I calculated the ionisation energy and band gap of 8 films that contain aluminium with PBEsol in CP2K and list the results in the table below. All structures were relaxed with r2SCAN prior to the calculations reported here.

```
crystal             crystal structure    film  ionisation energy (eV)  band gap (eV)
AlGa2InP4(010)                     Cm   3.9 Å                     5.9           1.95
Al2Se3(010)                        Cc  13.4 Å                     5.9           1.82
AlAs(110)                 zinc blende   4.0 Å                     5.7           1.92
AlGaIn3P5(11-20)                  R3m   6.1 Å                     5.4           0.64
Al2In3As3P2(11-20)                R3m   6.2 Å                     5.4           0.57
Al4GaSb2As3(11-20)                R3m   4.2 Å                     5.4           1.64
Al3SbPN(010)                       Cm   7.3 Å                     5.0           1.05
AlInCu2O4(10-10)                P-3m1  13.3 Å                     4.9           0.20
```

The band gap ranges from 0.20 eV for AlInCu2O4(10-10) to 1.95 eV for AlGa2InP4(010). In general, the ionisation energy is higher where the band gap is larger, although the trend is not strict. Compare Al3SbPN(010) and Al2In3As3P2(11-20). The band gap of Al3SbPN(010) is larger (1.05 eV against 0.57 eV), but its ionisation energy is lower (5.0 eV against 5.4 eV), contrary to the tendency. I find a mean band gap of 0.84 eV for the 4 crystals that contain indium, and of 1.61 eV for all others.